The table lists the band gap, lattice parameter b and mean nearest-neighbour distance of 8 crystals of space group Pm that contain sulfur, as calculated with WC in SIESTA 5.4.2.

```
crystal        band gap (eV)   b (Å)  mean nearest-neighbour distance (Å)
Ta2W2Te6SeS              0.0  3.4392                                 2.70
TaWTe3S                  0.0  3.4233                                 2.67
Ge2TeS                   0.0  4.0122                                 2.60
Cd4TeSeS2                0.4  4.2944                                 2.58
ZnCd3Te2S2               0.2  4.3097                                 2.52
Mg3CdSe2S2               2.0  4.1858                                 2.52
ZnCd3Se2S2               0.9  4.1555                                 2.47
BaPbC2S2N2Cl2            2.7  4.4483                                 1.98
```

Mean nearest-neighbour distance and band gap tend to run in opposite directions: where the mean nearest-neighbour distance is larger, the band gap is mostly smaller. An exception is found for Cd4TeSeS2 and ZnCd3Te2S2: the mean nearest-neighbour distance of Cd4TeSeS2 is larger (2.58 Å against 2.52 Å), yet its band gap is larger (0.4 eV against 0.2 eV).